This table holds calculated Debye temperatures for 18 crystals that contain lanthanum. The method was PBEsol, and the program was VASP 6.6.1. The mean atomic mass was not computed in these runs. It is set by the composition.

\begin{tabular}{lrrr}
\hline
crystal & structure & elastic Debye temperature (K) & mean atomic mass (u) \\
\hline
LaB2C2 & P4/mbm & 695.24 & 36.91 \\
LaAl2Cu3O6 & C2/m & 466.92 & 39.96 \\
LaSc3P4 & Pm-3m & 449.16 & 49.71 \\
LaGa2Ag3O6 & C2/m & 324.56 & 58.16 \\
LaY2N3 & P-3m1 & 530.67 & 59.79 \\
KLaHfO4 & P4/nmm & 351.81 & 60.07 \\
LaCeO3 & P3m1 & 329.87 & 65.41 \\
LaEuO3 & P3m1 & 329.84 & 67.77 \\
LaYS2 & P4/mmm & 337.67 & 72.98 \\
La3ScP4 & Pm-3m & 351.28 & 73.20 \\
La3AlC & Pm-3m & 274.36 & 91.14 \\
La3AlN & Pm-3m & 309.28 & 91.54 \\
La3PbS4 & Pm-3m & 275.01 & 94.02 \\
La4As3N & Pm-3m & 300.31 & 99.30 \\
La2PTe & P4/mmm & 267.30 & 109.10 \\
LaTe & CsCl type & 231.25 & 133.25 \\
LaPdPb2 & P4/mmm & 177.56 & 164.93 \\
LaAgPb2 & P4/nmm & 176.90 & 165.29 \\
\hline
\end{tabular}

The Debye temperature is highest for LaB2C2 and lowest for LaAgPb2. The two values are 695.24 K and 176.90 K. In most cases, where the mean atomic mass is higher, the Debye temperature is lower.

Compare La3ScP4 and LaGa2Ag3O6. La3ScP4 has the higher mean atomic mass, 73.20 u against 58.16 u. Its Debye temperature, 351.28 K, is still higher than the 324.56 K of LaGa2Ag3O6. Group 1: the 3 crystals that contain lead, mean Debye temperature 209.82 K. Group 2: all others, mean Debye temperature 369.97 K.